The densities of states near the Fermi level listed here for 8 crystals of three elements are calculated values (WC, SIESTA 5.4.2). All crystal structures had been relaxed with r2SCAN before these calculations. The mean atomic mass is given by the formula rather than calculated.

| crystal | mean atomic mass (u) | DOS within 0.2 eV of the Fermi level (states/eV per atom) |
|---|---|---|
| ZnHg3Te4 (Cmmm) | 147.19 | 0.42 |
| BaRh2As2 (I4/mmm) | 98.60 | 0.71 |
| HfNiGe2 (Pmn2_1) | 95.61 | 0.41 |
| Cu3SbTe4 (C2/m) | 102.85 | 0.41 |
| LuB2C2 (P4/mbm) | 44.12 | 0.16 |
| Li3SbTe4 (Cmmm) | 81.62 | 0.23 |
| NbWGe4 (C2/m) | 94.54 | 0.29 |
| Ag3SbTe4 (C2/m) | 119.47 | 0.41 |

Sorting by mean atomic mass roughly sorts by density of states near the Fermi level as well, with higher densities of states near the Fermi level mostly among crystals of higher mean atomic mass. The tendency fails for Ag3SbTe4 compared with BaRh2As2. Its mean atomic mass is higher (119.47 u against 98.60 u), but its density of states near the Fermi level is lower (0.41 states/eV per atom against 0.71 states/eV per atom).